Listed: distance to the site's neighbours, change in volume per atom and substitution energy of 11 point defects in crystals that contain iridium, computed with MACE-MPA-0 in MACE 0.3.16.

```
crystal     crystal structure                                                               defect  mean distance to neighbours (Å)  change in volume (%)  substitution energy (eV)
IrSn2                fluorite                                           Al-doped, cell of 24 atoms                            2.699                  -1.4                     -0.40
PdIr2                  I4/mmm  Ni-doped, −0.8% biaxial strain in the (001) plane, cell of 27 atoms                            2.703                  -0.5                     -0.18
ThIr3B2                P6/mmm                                           Ru-doped, cell of 36 atoms                            2.237                  -0.2                     -0.06
Al4CoCu2Ir               Cmm2                                           Ni-doped, cell of 32 atoms                            2.745                   0.2                     -0.08
FeIr4                    I4/m                                           Al-doped, cell of 30 atoms                            2.726                   0.4                     -1.07
BaIn9Ir2               P6/mmm                                           Sn-doped, cell of 24 atoms                            3.208                   0.4                      0.03
CoIr2Si6                P-3m1                                           As-doped, cell of 36 atoms                            2.749                   0.9                      0.85
Ti3Ir                   Pm-3n                                           Hg-doped, cell of 32 atoms                            2.838                   1.4                      1.91
Ni2PtIrSi4                 Pm                                           Ag-doped, cell of 32 atoms                            2.698                   2.1                      1.98
Co3IrSi4                   R3                                           Sb-doped, cell of 32 atoms                            2.696                   2.3                      2.33
HfIrRu2O8                Immm                                           As-doped, cell of 24 atoms                            2.331                   4.5                      4.63
```

- A tendency is seen: as the substitution energy rises, the change in volume per atom mostly rises with it.
- The trend is not followed by Ru-doped ThIr3B2 and Al-doped FeIr4. The substitution energy of Ru-doped ThIr3B2 is higher (-0.06 eV, against -1.07 eV for Al-doped FeIr4), while the change in volume per atom of Ru-doped ThIr3B2, at -0.2 %, is smaller than the 0.4 % of Al-doped FeIr4.
- The substitution energy ranges from -1.07 eV for Al-doped FeIr4 to 4.63 eV for As-doped HfIrRu2O8.

Only neutral defects are treated, and their energies refer to atoms exchanged with the pure elements.